Calculated effective electron masses of crystals that contain germanium

For 15 crystals that contain germanium I computed effective electron masses at the r2SCAN level in VASP. The table gives the values. The crystal structures were relaxed beforehand with rev-vdW-DF2. The mean atomic mass is given by the formula and was not part of the calculations.

| crystal | structure | mean atomic mass (u) | electron mass (mₑ) |
|---|---|---|---|
| GeBi4Te7 | P-3m1 | 150.15 | 0.13 |
| GePb7O8 | Cm | 103.19 | 0.45 |
| GeSnTeSe | Pmc2_1 | 99.48 | 0.18 |
| Ge3SnSe4 | Pm | 81.56 | 0.23 |
| Ge4Se3S | Cmc2_1 | 69.94 | 0.23 |
| Ge4Se3S | P-1 | 69.94 | 0.24 |
| GeSn3S4 | Cm | 69.62 | 0.28 |
| GeSn3O4 | P2_1 | 61.59 | 0.36 |
| MgGe2SnO4 | I4mm | 44.03 | 0.60 |
| Zn7GeO8 | Cm | 41.14 | 0.18 |
| Ga2Ge2O5 | P-3m1 | 40.52 | 0.90 |
| Sc2Ge2O5 | P-3m1 | 35.02 | 0.61 |
| MgGeO2 | P4mm | 32.23 | 0.54 |
| MgGeO2 | Cm | 32.23 | 0.77 |
| MgGeO2 | Pm | 32.23 | 0.40 |

The largest effective electron mass in the table belongs to Ga2Ge2O5 (0.90 mₑ), the smallest to GeBi4Te7 (0.13 mₑ). The effective electron mass and the mean atomic mass tend to move in opposite directions: a larger effective electron mass usually comes with a lower mean atomic mass. An exception is GePb7O8: its effective electron mass (0.45 mₑ) is larger than that of Zn7GeO8 (0.18 mₑ), yet its mean atomic mass (103.19 u) is higher than that of Zn7GeO8 (41.14 u). Averaged over the 9 crystals that contain oxygen, the effective electron mass is 0.53 mₑ, against 0.21 mₑ for the remaining ones.